**Titanium vacancies: density of states near the Fermi level, outward shift of the neighbours and maximum shift of a host atom**

This table gives calculated values of the density of states near the Fermi level, outward shift of the neighbours and maximum shift of a host atom for 15 titanium vacancies. All calculations were carried out with r2SCAN in VASP.

| crystal | crystal structure | defect | DOS within 0.4 eV of the Fermi level (states/eV per atom) | mean outward shift of neighbours (Å) | max. shift of a host atom (Å) |
|---|---|---|---|---|---|
| Ti3CN2 | P-3m1 | Ti vacancy (next to 3 C and 3 N), cell of 23 atoms | 0.230 | 0.076 | 0.102 |
| Ti5Si3 | P6_3/mcm | Ti vacancy (15-fold site), cell of 31 atoms | 0.657 | 0.005 | 0.043 |
| ZrTi2N3 | I4/mmm | Ti vacancy, cell of 29 atoms | 0.277 | 0.099 | 0.166 |
| TiMoN2 | P-3m1 | Ti vacancy, cell of 35 atoms | 0.451 | 0.103 | 0.160 |
| TiBe12 | I4/mmm | Ti vacancy, cell of 51 atoms | 0.191 | 0.009 | 0.048 |
| Ti2TaNbAl12 | Pmmm | Ti vacancy, cell of 31 atoms | 0.307 | -0.012 | 0.107 |
| TiAl3 | I4/mmm | Ti vacancy, cell of 35 atoms | 0.418 | -0.022 | 0.145 |
| ZrTi3C3N | R3m | Ti vacancy (site 3 of 3), cell of 31 atoms | 0.192 | 0.094 | 0.113 |
| ZrTi3N4 | Pm-3m | Ti vacancy, cell of 31 atoms | 0.410 | 0.097 | 0.115 |
| TiRu | CsCl type | Ti vacancy, cell of 31 atoms | 0.342 | 0.028 | 0.084 |
| Ti7WN8 | P-3m1 | Ti vacancy (site 1 of 3), cell of 31 atoms | 0.464 | 0.081 | 0.240 |
| MgTi2O4 | spinel | Ti vacancy, cell of 27 atoms | 0.469 | 0.161 | 0.230 |
| TiIrO4 | P-42_1m | Ti vacancy, cell of 23 atoms | 0.541 | 0.150 | 0.265 |
| HfTiCN | P4/mmm | Ti vacancy, cell of 31 atoms | 0.213 | 0.120 | 0.153 |
| Ti3NbO8 | Cmmm | Ti vacancy (site 2 of 2), cell of 23 atoms | 0.490 | 0.135 | 0.186 |

At the top of the range for outward shift of the neighbours is the Ti vacancy in MgTi2O4, with 0.161 Å. At the bottom is the Ti vacancy in TiAl3, with -0.022 Å. On the whole, the outward shift of the neighbours is larger where the maximum shift of a host atom is larger. The trend does not hold everywhere. Compare the Ti vacancy in Ti7WN8 and the Ti vacancy in HfTiCN, with a maximum shift of a host atom of 0.240 Å and 0.153 Å respectively. Although the Ti vacancy in Ti7WN8 has the larger maximum shift of a host atom, its outward shift of the neighbours of 0.081 Å is smaller than the 0.120 Å found for the Ti vacancy in HfTiCN. Comparing the Ti vacancy in TiAl3 with the Ti vacancy in Ti3CN2 gives another counter-example: the maximum shift of a host atom of the Ti vacancy in TiAl3 is 0.145 Å and that of the Ti vacancy in Ti3CN2 is 0.102 Å, so the Ti vacancy in TiAl3 has the larger maximum shift of a host atom, but its outward shift of the neighbours is smaller, at -0.022 Å against 0.076 Å. The mean outward shift of the neighbours is 0.149 Å among the 3 crystals that contain oxygen and 0.057 Å among the remainder.